# Band gap and mean nearest-neighbour distance for films with (11-20) faces

This page collects calculated band gap and mean nearest-neighbour distance for 7 films with (11-20) faces. The calculations used LDA as implemented in SIESTA.

```
crystal         crystal structure                     film  band gap (eV)  mean nearest-neighbour distance (Å)
MgSnCS(11-20)                 R3m                    3.8 Å           0.90                               2.1403
LiPt(11-20)                     –   8 Å, Li at the surface           0.00                               2.5882
RbLiO(11-20)             P6_3/mmc                    5.1 Å           1.26                               2.0973
Bi(11-20)                       –  12 Å, Bi at the surface           0.00                               2.9842
CdHgSeS(11-20)                R3m                    6.4 Å           1.30                               2.5106
ScInN2(11-20)                P3m1                    7.1 Å           1.45                               2.0434
NiPtTe2(11-20)                R3m                    7.8 Å           0.00                               2.4992
```

The mean nearest-neighbour distance mostly runs against the band gap. A crystal whose band gap is larger usually has a smaller mean nearest-neighbour distance. CdHgSeS(11-20) goes against this tendency. Its band gap is larger than that of MgSnCS(11-20) (1.30 eV against 0.90 eV), yet its mean nearest-neighbour distance is larger (2.5106 Å against 2.1403 Å). At the two ends of the mean nearest-neighbour distance range are Bi(11-20), with 2.9842 Å, and ScInN2(11-20), with 2.0434 Å.